This entry gives minimum direct gaps for 12 crystals of three elements. The values come from r2SCAN calculations in VASP. The calculations use structures relaxed beforehand with PBE. The mean atomic mass is not a calculated result. It follows from the formula.

| crystal | structure | mean atomic mass (u) | minimum direct gap (eV) |
|---|---|---|---|
| KNaCl2 | R-3m | 33 | 5.660 |
| BaBe3O4 | P-62c | 29 | 4.789 |
| MgTa2O6 | P4_2/mnm | 54 | 3.294 |
| Hf3TiO8 | P-4m2 | 59 | 2.650 |
| YAl4N5 | R-3m | 27 | 1.703 |
| Al3SbAs2 | Imm2 | 59 | 1.434 |
| ScAlN2 | P4/mmm | 25 | 1.163 |
| AlGa4As5 | Cm | 68 | 0.927 |
| Pb5TeS4 | R-3m | 129 | 0.807 |
| TlBiTe2 | R-3m | 167 | 0.680 |
| AlIn2As3 | P3m1 | 80 | 0.499 |
| AlGa2Sb3 | P6_3mc | 89 | 0.369 |

There is a tendency here. Crystals with a higher mean atomic mass usually have a smaller minimum direct gap. Compare MgTa2O6 with ScAlN2. MgTa2O6 has the higher mean atomic mass (54 u against 25 u), but its minimum direct gap is larger (3.294 eV against 1.163 eV). The 3 crystals that contain oxygen have a mean minimum direct gap of 3.578 eV. The others have a mean minimum direct gap of 1.471 eV.